### Calculated volume per atom, effective hole mass, minimum direct gap and effective electron mass of crystals that contain lanthanum

For 7 crystals that contain lanthanum, the volume per atom, effective hole mass, minimum direct gap and effective electron mass were calculated with PBEsol, using the unnamed plane-wave code, and the results are collected in the table.

| crystal | volume per atom (Å³) | hole mass (mₑ) | minimum direct gap (eV) | electron mass (mₑ) |
|---|---|---|---|---|
| LaScAl2O6 (P2_1/c) | 12.23 | 1.44 | 3.5 | 0.57 |
| LaLuAl2O6 (P4/nbm) | 10.33 | 1.13 | 3.4 | 0.64 |
| La2Ti2O7 (Fd-3m) | 12.66 | 0.66 | 2.9 | 0.88 |
| La2BeAs2Te (P-6m2) | 32.77 | 0.45 | 1.4 | 0.68 |
| La2I2NCl (P-4m2) | 28.21 | 1.65 | 1.4 | 0.68 |
| BaLa3As3S (P-6m2) | 33.76 | 0.35 | 1.1 | 1.12 |
| La3Ti2N3O4 (I-4m2) | 13.04 | 0.57 | 0.9 | 0.43 |

- The largest volume per atom in this set belongs to BaLa3As3S (33.76 Å³) and the smallest to LaLuAl2O6 (10.33 Å³).
- Crystals with a larger minimum direct gap tend to have a smaller volume per atom.
- Compare La2BeAs2Te with La3Ti2N3O4: although La2BeAs2Te has the larger minimum direct gap, 1.4 eV as opposed to 0.9 eV, its volume per atom (32.77 Å³) is larger than that of La3Ti2N3O4 (13.04 Å³).
- Averaged over the 4 crystals that contain oxygen, the volume per atom is 12.06 Å³, and over the remaining ones it is 31.58 Å³.